Results for maximum zone-centre phonon frequency without LO shift and density of states near the Fermi level of crystals that contain mercury

In the table that follows, 6 crystals that contain mercury are listed together with their maximum zone-centre phonon frequency without LO shift and density of states near the Fermi level, as calculated with r2SCAN in VASP. No calculation enters the mean atomic mass, which is fixed by the formula of each crystal.

| crystal | structure | max. phonon at Γ, no LO shift (cm⁻¹) | DOS within 0.2 eV of the Fermi level (states/eV per atom) | mean atomic mass (u) |
|---|---|---|---|---|
| Cd3HgO4 | Pm-3m | 381.5 | 0.1 | 75.2 |
| CsHgCl3 | cubic perovskite | 216.3 | 0.1 | 88.0 |
| MgHgSb | half-Heusler | 131.0 | 0.6 | 115.6 |
| HfHg2 | cubic Laves | 213.9 | 1.0 | 193.2 |
| CsHg4As3 | P4/mmm | 131.0 | 0.3 | 145.0 |
| NiHg4 | Im-3m | 209.2 | 0.2 | 172.2 |

Crystals with a higher mean atomic mass tend to have a higher density of states near the Fermi level as well. The tendency does not hold for NiHg4 and MgHgSb. Here NiHg4 has the higher mean atomic mass (172.2 u, against 115.6 u for MgHgSb), but its density of states near the Fermi level, 0.2 states/eV per atom, is lower than the 0.6 states/eV per atom found for MgHgSb.